The mean nearest-neighbour distance, density, lattice parameter b and band gap of crystals of space group P2_1

This table collects the mean nearest-neighbour distance, density, lattice parameter b and band gap of 8 crystals of space group P2_1. Each value was calculated in the unnamed code with r2SCAN+rVV10.

| crystal | mean nearest-neighbour distance (Å) | density (g/cm³) | b (Å) | band gap (eV) |
|---|---|---|---|---|
| GeSnF4 | 1.9600 | 4.6 | 4.5855 | 3.98 |
| YNbO4 | 2.0173 | 5.7 | 5.1859 | 3.03 |
| YTaO4 | 2.0357 | 7.9 | 5.1791 | 3.58 |
| Co2SiGe | 2.3158 | 8.1 | 4.4677 | 0.00 |
| Ni2SiGe | 2.3536 | 7.6 | 4.5133 | 0.00 |
| Ru2SiGe | 2.4078 | 9.3 | 4.7679 | 0.21 |
| NiRuGe2 | 2.4132 | 9.5 | 4.7710 | 0.00 |
| Pd2SiGe | 2.4722 | 8.5 | 4.6425 | 0.00 |

Among these crystals, Pd2SiGe has the largest mean nearest-neighbour distance, at 2.4722 Å, and GeSnF4 the smallest, at 1.9600 Å. A crystal with a larger mean nearest-neighbour distance usually also has a higher density, with some exceptions.

Ni2SiGe and YTaO4 run against this tendency. Ni2SiGe has the larger mean nearest-neighbour distance of the two (2.3536 Å and 2.0357 Å), while its density is lower (7.6 g/cm³ and 7.9 g/cm³). Although the mean nearest-neighbour distance of YNbO4 (2.0173 Å) is close to that of YTaO4 (2.0357 Å), their density differs clearly: 5.7 g/cm³ against 7.9 g/cm³.